## Numerical results for crystals that contain boron: band gaps

The following table holds the band gaps of 8 crystals that contain boron. The values come from calculations in GPAW 26.7.0 with MS2. The crystal structures were relaxed beforehand with rev-vdW-DF2. The mean atomic mass is taken from the formula, not calculated.

```json
[
  {"crystal": "InBAsN", "structure": "P3m1", "mean atomic mass (u)": 53.6, "band gap (eV)": 0.0},
  {"crystal": "BAs", "structure": "P6_3/mmc", "mean atomic mass (u)": 42.9, "band gap (eV)": 0.0},
  {"crystal": "AlB3PN3", "structure": "Imm2", "mean atomic mass (u)": 16.6, "band gap (eV)": 1.5},
  {"crystal": "AlB2N3", "structure": "P3m1", "mean atomic mass (u)": 15.1, "band gap (eV)": 0.0},
  {"crystal": "BN", "structure": "wurtzite", "mean atomic mass (u)": 12.4, "band gap (eV)": 5.7},
  {"crystal": "BN", "structure": "zinc blende", "mean atomic mass (u)": 12.4, "band gap (eV)": 4.9},
  {"crystal": "BN", "structure": "rock salt", "mean atomic mass (u)": 12.4, "band gap (eV)": 1.3},
  {"crystal": "BN", "structure": "P6_3/mmc", "mean atomic mass (u)": 12.4, "band gap (eV)": 4.0}
]
```

Ordering the crystals by band gap shows that the mean atomic mass is generally lower where the band gap is larger. The tendency does not hold for AlB3PN3 compared with AlB2N3. Although the band gap of AlB3PN3 is larger, at 1.5 eV against 0.0 eV, its mean atomic mass of 16.6 u is higher than the 15.1 u of AlB2N3.